For 12 aluminium-doped crystals, the change in volume per atom, distance to the site's neighbours and substitution energy were calculated with PET-OMat-S in UPET, and the results are collected in the following table.

<table>
<tr><th>crystal</th><th>crystal structure</th><th>defect</th><th>change in volume (%)</th><th>mean distance to neighbours (Å)</th><th>substitution energy (eV)</th></tr>
<tr><td>Ga2In3N5</td><td>Cm</td><td>Al-doped, cell of 30 atoms</td><td>-2.754</td><td>1.933</td><td>-2.86</td></tr>
<tr><td>Mg3ZnO4</td><td>Pm-3m</td><td>Al-doped, cell of 64 atoms</td><td>-0.068</td><td>1.961</td><td>-2.35</td></tr>
<tr><td>SiGe2SnO8</td><td>Imm2</td><td>Al-doped, cell of 36 atoms</td><td>-0.143</td><td>1.944</td><td>-2.27</td></tr>
<tr><td>GeSnO4</td><td>Cmmm</td><td>Al-doped, cell of 24 atoms</td><td>-0.171</td><td>1.952</td><td>-1.80</td></tr>
<tr><td>Ge2SiN4</td><td>Imma</td><td>Al-doped, cell of 28 atoms</td><td>-0.202</td><td>1.985</td><td>-1.74</td></tr>
<tr><td>MgZnO2</td><td>Amm2</td><td>Al-doped, cell of 24 atoms</td><td>1.020</td><td>1.979</td><td>-1.60</td></tr>
<tr><td>MgGeN2</td><td>P3m1</td><td>Al-doped, cell of 36 atoms</td><td>-0.472</td><td>1.801</td><td>-1.54</td></tr>
<tr><td>GaAs</td><td>wurtzite</td><td>Al-doped, cell of 36 atoms</td><td>-0.090</td><td>2.484</td><td>-0.29</td></tr>
<tr><td>Mg2CdSnSe4</td><td>P4/mmm</td><td>Al-doped, cell of 32 atoms</td><td>-0.839</td><td>2.658</td><td>-0.13</td></tr>
<tr><td>Ge2Sn</td><td>P-3m1</td><td>Al-doped, cell of 24 atoms</td><td>-2.333</td><td>2.604</td><td>-0.12</td></tr>
<tr><td>Si3GeSn2N8</td><td>Imm2</td><td>Al-doped, cell of 28 atoms</td><td>1.836</td><td>1.962</td><td>-0.11</td></tr>
<tr><td>NiPtSi2</td><td>Pmn2_1</td><td>Al-doped, cell of 32 atoms</td><td>1.714</td><td>2.678</td><td>1.40</td></tr>
</table>

- The distance to the site's neighbours ranges from 1.801 Å for Al-doped MgGeN2 to 2.678 Å for Al-doped NiPtSi2.
- The substitution energy tends to be higher where the distance to the site's neighbours is larger.
- The tendency does not hold for Al-doped Mg3ZnO4 and Al-doped MgGeN2. Here Al-doped Mg3ZnO4 has the larger distance to the site's neighbours (1.961 Å, against 1.801 Å for Al-doped MgGeN2), but its substitution energy, -2.35 eV, is lower than the -1.54 eV found for Al-doped MgGeN2.
- Al-doped GaAs and Al-doped Si3GeSn2N8 constitute a further case in which the tendency is not obeyed. Despite the larger distance to the site's neighbours of Al-doped GaAs (2.484 Å, as against 1.962 Å), the substitution energy calculated for Al-doped GaAs, -0.29 eV, is lower than the -0.11 eV of Al-doped Si3GeSn2N8.
- Although Al-doped Ga2In3N5 and Al-doped Si3GeSn2N8 hardly differ in the distance to the site's neighbours, at 1.933 Å and 1.962 Å, a clear difference is seen in the substitution energy, at -2.86 eV and -0.11 eV.
- When the 4 crystals that contain nitrogen are taken separately, their distances to the site's neighbours average 1.920 Å. The other crystals average 2.283 Å.

Only neutral defects are considered, and the atoms added or removed are exchanged with the pure elements.